**Crystals that contain nickel: volume per atom, electron mean free path at 300 K, phonon-limited resistivity at 300 K and bulk modulus**

For each of 9 crystals that contain nickel, the table shows the volume per atom, electron mean free path at 300 K, phonon-limited resistivity at 300 K and bulk modulus. These are calculated values (PBEsol, the unnamed code).

```json
[
  {"crystal": "V3Ni (Pm-3n)", "volume per atom (Å³)": 12.2, "electron mean free path at 300 K (nm)": 1.6, "resistivity from phonons at 300 K (μΩ cm)": 112.21, "bulk modulus (GPa)": 218.46},
  {"crystal": "TiAlNi2 (Heusler)", "volume per atom (Å³)": 12.4, "electron mean free path at 300 K (nm)": 2.4, "resistivity from phonons at 300 K (μΩ cm)": 45.13, "bulk modulus (GPa)": 180.90},
  {"crystal": "Al4Ni3Pt (Cmmm)", "volume per atom (Å³)": 12.4, "electron mean free path at 300 K (nm)": 12.9, "resistivity from phonons at 300 K (μΩ cm)": 10.26, "bulk modulus (GPa)": 180.50},
  {"crystal": "Ni2Pd2SiGe (P4mm)", "volume per atom (Å³)": 12.8, "electron mean free path at 300 K (nm)": 26.6, "resistivity from phonons at 300 K (μΩ cm)": 10.96, "bulk modulus (GPa)": 196.16},
  {"crystal": "NiGe (Pnma)", "volume per atom (Å³)": 13.1, "electron mean free path at 300 K (nm)": 13.3, "resistivity from phonons at 300 K (μΩ cm)": 10.46, "bulk modulus (GPa)": 155.56},
  {"crystal": "InNiCu2 (P4/mmm)", "volume per atom (Å³)": 13.2, "electron mean free path at 300 K (nm)": 11.3, "resistivity from phonons at 300 K (μΩ cm)": 7.63, "bulk modulus (GPa)": 149.22},
  {"crystal": "NiIr3 (P4/mmm)", "volume per atom (Å³)": 13.2, "electron mean free path at 300 K (nm)": 7.0, "resistivity from phonons at 300 K (μΩ cm)": 7.65, "bulk modulus (GPa)": 341.09},
  {"crystal": "NiPtGe (P4/nmm)", "volume per atom (Å³)": 13.4, "electron mean free path at 300 K (nm)": 25.7, "resistivity from phonons at 300 K (μΩ cm)": 11.71, "bulk modulus (GPa)": 209.87},
  {"crystal": "InNiSn (half-Heusler)", "volume per atom (Å³)": 19.3, "electron mean free path at 300 K (nm)": 17.6, "resistivity from phonons at 300 K (μΩ cm)": 6.34, "bulk modulus (GPa)": 94.11}
]
```

Crystals with a larger volume per atom tend to have a lower phonon-limited resistivity at 300 K. NiPtGe and Al4Ni3Pt are an exception. NiPtGe has a larger volume per atom than Al4Ni3Pt (13.4 Å³ and 12.4 Å³), but a higher phonon-limited resistivity at 300 K (11.71 μΩ cm and 10.26 μΩ cm). The largest volume per atom belongs to InNiSn (19.3 Å³), the smallest volume per atom to V3Ni (12.2 Å³). V3Ni and Al4Ni3Pt are almost level in volume per atom, at 12.2 Å³ and 12.4 Å³. In phonon-limited resistivity at 300 K they are well apart, at 112.21 μΩ cm and 10.26 μΩ cm.